### Progress table: formation energy and volume per atom of crystals of space group I4/mmm that contain molybdenum

In this round I calculated formation energy and volume per atom for 13 crystals of space group I4/mmm that contain molybdenum using MACE 0.3.16 with MACE-MPA-0, and I list the values here. The mean atomic mass column is taken from the formulas and not from any of the runs.

```
crystal   formation energy (eV/atom)  volume per atom (Å³)  mean atomic mass (u)
MoPb2                           0.65                22.487                 170.1
NbMo4                           0.26                16.521                  95.3
RuMo4                           0.21                15.661                  97.0
W2Mo                            0.00                15.897                 154.5
TaW2Mo2                        -0.08                16.298                 148.1
W2MoN3                         -0.14                10.427                  84.3
Mo4N3                          -0.25                11.215                  60.8
ScGa4Mo2                       -0.31                16.430                  73.7
Ti2RuMo2                       -0.41                15.485                  77.7
Ta2MoSi6                       -0.45                14.121                  69.6
MoSi2                          -0.51                13.572                  50.7
Al3Ru4Mo                       -0.55                14.001                  72.6
Ti3Mo2N5                       -1.17                 9.754                  40.6
```

I find the largest volume per atom for MoPb2, at 22.487 Å³, and the smallest volume per atom for Ti3Mo2N5, at 9.754 Å³. I see a general tendency for a higher mean atomic mass to go with a larger volume per atom. The trend does not hold for W2MoN3 and Ta2MoSi6. Although the mean atomic mass of W2MoN3 is higher (84.3 u compared with 69.6 u), its volume per atom of 10.427 Å³ is smaller than the 14.121 Å³ of Ta2MoSi6. For the 3 entries that contain nitrogen, I get a mean volume per atom of 10.465 Å³. The other crystals give a mean of 16.047 Å³.